What follows is a table of 10 crystals of space group I4mm with their elastic constant C13, shear modulus and elastic constant C44. None of the values is measured. All were calculated at the PET-OMat-S level using UPET.

| crystal | C13 (GPa) | shear modulus (GPa) | C44 (GPa) |
|---|---|---|---|
| NaLaVO4 | 102.5 | 53.89 | 52.7 |
| Hf2Ti2NbN5 | 142.3 | 126.54 | 85.2 |
| Al4CoNiPt2 | 158.8 | 48.62 | 89.9 |
| CaGaNi2Si | 82.6 | 29.65 | 42.6 |
| Fe2Co2Au3 | 138.8 | 36.93 | 55.9 |
| Co3Ni2Cu2 | 139.4 | 79.71 | 113.2 |
| NiCu3Ru | 154.1 | 59.82 | 94.5 |
| NaRhGe3 | 69.4 | 14.02 | 14.6 |
| Fe2NiPt2 | 187.2 | 44.99 | 96.1 |
| Nb2VSi5Ge | 89.4 | 98.91 | 149.0 |

As a rule, though not a strict one, the crystals with a higher shear modulus are also those with a higher elastic constant C44. One exception is Hf2Ti2NbN5 compared with Fe2NiPt2. Although the shear modulus of Hf2Ti2NbN5 is higher, at 126.54 GPa against 44.99 GPa, its elastic constant C44 of 85.2 GPa is lower than the 96.1 GPa of Fe2NiPt2. No crystal in the table exceeds Hf2Ti2NbN5 in shear modulus, which reaches 126.54 GPa there, and none falls below NaRhGe3, at 14.02 GPa.